Work function and density of states near the Fermi level calculated for films with (100) faces that contain copper

The work function and density of states near the Fermi level of 13 films with (100) faces that contain copper are listed in the table below. All values were calculated at the PBEsol level with GPAW.

| crystal | crystal structure | film | work function (eV) | DOS within 0.2 eV of the Fermi level (states/eV per atom) |
|---|---|---|---|---|
| Al4CuAu(100) | I422 | 12.3 Å | 4.37 | 0.38 |
| Al4CuIr(100) | I422 | 12.1 Å | 4.30 | 0.40 |
| ZrCuSiAs(100) | P4/nmm | 9.1 Å | 4.56 | 0.41 |
| Al7Ni2Cu9(100) | – | 9 Å, Ni at the surface | 4.57 | 0.50 |
| Cu2As(100) | P4/nmm | 5.6 Å | 4.82 | 0.51 |
| Ti2Al7Cu9(100) | – | 9 Å, Ti at the surface | 3.74 | 0.54 |
| Ni2CuSn(100) | Ama2 | 8.5 Å | 4.77 | 0.66 |
| Al2CoCu(100) | Pmn2_1 | 6.2 Å | 4.74 | 0.70 |
| Sc2InNiCu(100) | – | 7 Å, Cu at the surface | 3.62 | 0.76 |
| Al3Cu3Ru4(100) | C2/m | 14.5 Å | 4.08 | 0.80 |
| Zr2Hf2CuAu(100) | C2/m | 16.9 Å | 3.94 | 1.12 |
| CoNiCu2(100) | I-4m2 | 7.1 Å | 4.83 | 1.15 |
| Hf4CuAg(100) | C2/m | 11.3 Å | 4.01 | 1.58 |

Within this set, the work function and the density of states near the Fermi level appear to be unrelated.